The table lists the volume per atom, density and formation energy of 9 crystals of space group Pmc2_1. All values were calculated with PBEsol in VASP.

```
crystal,volume per atom (Å³),density (g/cm³),formation energy (eV/atom)
HgSiH2O4,8.87,6.90,-1.424
HgGeH2O4,9.66,7.29,-1.100
HgSnH2O4,10.93,7.32,-1.132
InHgSnO4,13.71,8.62,-1.201
PdPtSi2,14.72,10.09,-0.683
HfTi3Si4,15.11,5.97,-0.848
YTaSi2,17.42,7.77,-0.606
CuAgP2Se2,20.53,5.27,-0.068
Ga2AsP,21.31,4.78,-0.346
```

Of all entries, the formation energy of CuAgP2Se2 is highest (-0.068 eV/atom). That of HgSiH2O4 is lowest (-1.424 eV/atom). In most cases, a larger volume per atom goes with a higher formation energy. Exceptions may occur. One exception is InHgSnO4 compared with HgGeH2O4: InHgSnO4 has the larger volume per atom of the two (13.71 Å³ against 9.66 Å³), yet its formation energy is lower (-1.201 eV/atom against -1.100 eV/atom).